Gap between filled and empty levels and maximum atomic spin moment of point defects in crystals that contain oxygen

Below are gap between filled and empty levels and maximum atomic spin moment for 9 point defects in crystals that contain oxygen. All values come from PBE calculations run in GPAW 26.7.0.

| crystal | crystal structure | defect | gap between filled and empty levels (eV) | max. spin moment of an atom (μB) |
|---|---|---|---|---|
| SiO2 | P4_12_12 | 12.5% Sb | 0.643 | 0.184 |
| MgZnO2 | P-4m2 | Cu-doped, +2% biaxial strain in the (001) plane, cell of 32 atoms | 0.264 | 0.583 |
| In2CdO4 | spinel | Cd vacancy, cell of 27 atoms | 0.050 | 0.283 |
| BaZrO3 | cubic perovskite | 25% Fe | 0.000 | 3.325 |
| Co3O4 | Fd-3m | B interstitial, cell of 29 atoms | 0.000 | 2.207 |
| ZnCdSn2O6 | R3 | Cd vacancy, cell of 39 atoms | 0.000 | 0.133 |
| TiVO3 | R-3 | Hf-doped, cell of 40 atoms | 0.000 | 1.872 |
| YAlO3 | R-3c | 25% Ba | 0.000 | 0.146 |
| CuScO2 | P6_3/mmc | Cu vacancy, cell of 31 atoms | 0.000 | 0.133 |

Knowing the maximum atomic spin moment of a crystal in this table says little about its gap between filled and empty levels.